Comparison of crystals that contain platinum by calculated elastic constant C12, volume per atom, elastic constant C44 and elastic constant C33

For 12 crystals that contain platinum, the elastic constant C12, volume per atom, elastic constant C44 and elastic constant C33 were calculated with SevenNet-0 using SevenNet, and the results are given in the table.

```
crystal    structure  C12 (GPa)  volume per atom (Å³)  C44 (GPa)  C33 (GPa)
CdPtF6          R-3m         10                  17.1      21.37     130.76
NiCu3PtIr       P3m1        190                  13.2      45.25     241.88
TaPt4           I4/m        228                  16.0      60.70     262.07
Co2PtSi6      I4/mmm        111                  13.9       9.68     169.80
CoNiPt          P3m1        200                  12.7      67.84     402.68
PdPtSbI         P3m1        112                  22.9      14.72     115.81
Li2PtC2        P-3m1         29                  14.3      11.88     489.47
Fe2NiPt       I4/mmm        102                  12.5      70.34     255.07
Co3NiPt         P3m1        175                  13.0      42.56     360.04
ZnPtSe2        P-3m1        105                  19.3       2.51     133.52
Co6NiPt       P4/mmm        190                  11.5      88.91     239.34
Al6CoPt3        P3m1        117                  15.7      29.34     195.57
```

The volume per atom is largest for PdPtSbI (22.9 Å³) and smallest for Co6NiPt (11.5 Å³). An inverse relation between volume per atom and elastic constant C44 is seen: the crystals with a larger volume per atom mostly show a lower elastic constant C44. The tendency does not hold for CdPtF6 and Co2PtSi6. With a volume per atom of 17.1 Å³, CdPtF6 exceeds Co2PtSi6 (13.9 Å³), but its elastic constant C44, 21.37 GPa, is higher than that of Co2PtSi6, 9.68 GPa. TaPt4 and Li2PtC2 likewise run counter to the trend, since for TaPt4 a larger volume per atom (16.0 Å³ versus 14.3 Å³) is accompanied by a higher elastic constant C44 (60.70 GPa versus 11.88 GPa). A mean volume per atom of 12.6 Å³ is obtained for the 5 crystals that contain nickel, and one of 17.0 Å³ for the rest.